Results for crystals of two elements: Young's modulus, density of states near the Fermi level and product of resistivity and mean free path

The following 9 crystals of two elements are shown with Young's modulus, density of states near the Fermi level and product of resistivity and mean free path. The calculations used PBEsol and were run in VASP.

\begin{tabular}{lrrr}
\hline
crystal & Young's modulus (GPa) & DOS within 0.2 eV of the Fermi level (states/eV per atom) & resistivity × mean free path (×10⁻¹⁶ Ω m²) \\
\hline
TaB2 (P6/mmm) & 522.4 & 0.34 & 5.82 \\
NiIr3 (P4/mmm) & 488.1 & 1.12 & 4.86 \\
WMo3 (P2/m) & 348.8 & 0.58 & 6.47 \\
CoPt (P4/mmm) & 323.7 & 1.11 & 5.83 \\
Pt3Ru (Cu3Au type) & 321.7 & 1.48 & 4.34 \\
TaCu2 (P6/mmm) & 230.5 & 0.34 & 14.61 \\
TiCu2 (P6/mmm) & 168.7 & 0.72 & 8.49 \\
HfPt (Cmcm) & 168.2 & 0.45 & 17.01 \\
RbO2 (I4/mmm) & 20.5 & 1.84 & 13.45 \\
\hline
\end{tabular}

Where the product of resistivity and mean free path is larger, the Young's modulus is mostly lower. Not every pair fits. For TaB2 the product of resistivity and mean free path is 5.82 ×10⁻¹⁶ Ω m², for Pt3Ru it is 4.34 ×10⁻¹⁶ Ω m², so TaB2 has the larger product of resistivity and mean free path. Its Young's modulus, 522.4 GPa, is still higher than that of Pt3Ru, 321.7 GPa. At 522.4 GPa, the Young's modulus of TaB2 is the highest here. The Young's modulus of RbO2, 20.5 GPa, is the lowest.